**Table of net spin moments per atom for crystals of three elements**

Calculations with r2SCAN in Quantum ESPRESSO gave the net spin moments per atom of 11 crystals of three elements, which are listed in the table. Relaxed structures were taken from prior PBEsol calculations. Mean atomic masses were taken from the formulas, not from the calculations.

```
crystal            mean atomic mass (u)  net moment per atom (μB)
FePdPt2 (Pmmm)                      138                      1.08
LaMnSi (P4/nmm)                      74                      0.98
LaCrSi (P4/nmm)                      73                      0.94
Co3Cu4Pt (P3m1)                      78                      0.69
AlCo3Cu4 (P3m1)                      57                      0.68
LiVF3 (R3c)                          23                      0.60
NiCuRh (P3m1)                        75                      0.45
AlNi6Cu (P4/mmm)                     55                      0.32
BaCoO3 (P6_3/mmc)                    49                      0.20
TiVO4 (Cmmm)                         27                      0.17
CoNiSi2 (Pmm2)                       43                      0.12
```

FePdPt2 came out with the largest net spin moment per atom (1.08 μB), while CoNiSi2 had the smallest (0.12 μB). Where the mean atomic mass was higher, the net spin moment per atom was mostly larger too. Not every pair followed it. BaCoO3 had a higher mean atomic mass than LiVF3 (49 u against 23 u), but a net spin moment per atom of 0.20 μB, which was smaller than the 0.60 μB of LiVF3. LaMnSi and NiCuRh had nearly the same mean atomic mass (74 u and 75 u) but clearly different net spin moments per atom (0.98 μB and 0.45 μB).